# Calculated mean nearest-neighbour distance and surface energy for films with (10-10) faces

This table lists the mean nearest-neighbour distance and surface energy of 10 films with (10-10) faces, as calculated with MACE-MPA-0 in MACE 0.3.16.

| crystal | crystal structure | film | mean nearest-neighbour distance (Å) | surface energy (J/m²) |
|---|---|---|---|---|
| GaInBiI(10-10) | P6_3mc | 8.8 Å | 2.94 | 0.10 |
| ScTe(10-10) | NiAs type | 3.5 Å | 2.91 | 0.58 |
| Sn3Te2Se(10-10) | P-3m1 | 3.8 Å | 2.90 | 0.33 |
| PtBi2(10-10) | P31m | 5.8 Å | 2.73 | 0.55 |
| Tc(10-10) | hcp | 4.7 Å | 2.61 | 2.62 |
| Ti2NCl(10-10) | P-3m1 | 10.5 Å | 2.16 | 0.67 |
| WMoC2(10-10) | P-3m1 | 5.1 Å | 2.13 | 2.64 |
| Sc2InN3(10-10) | P-3m1 | 8.4 Å | 2.10 | 2.28 |
| Ta2VC3(10-10) | P-3m1 | 10.8 Å | 2.07 | 2.69 |
| ZrVC2(10-10) | R-3m | 4.5 Å | 2.03 | 3.05 |

Where the surface energy is higher, the mean nearest-neighbour distance tends to be smaller. Not every pair follows this. For ScTe(10-10), the surface energy is higher than for Sn3Te2Se(10-10) (0.58 J/m² against 0.33 J/m²), but the mean nearest-neighbour distance is larger (2.91 Å against 2.90 Å). Of all entries, GaInBiI(10-10) has the largest mean nearest-neighbour distance, at 2.94 Å, and ZrVC2(10-10) the smallest, at 2.03 Å.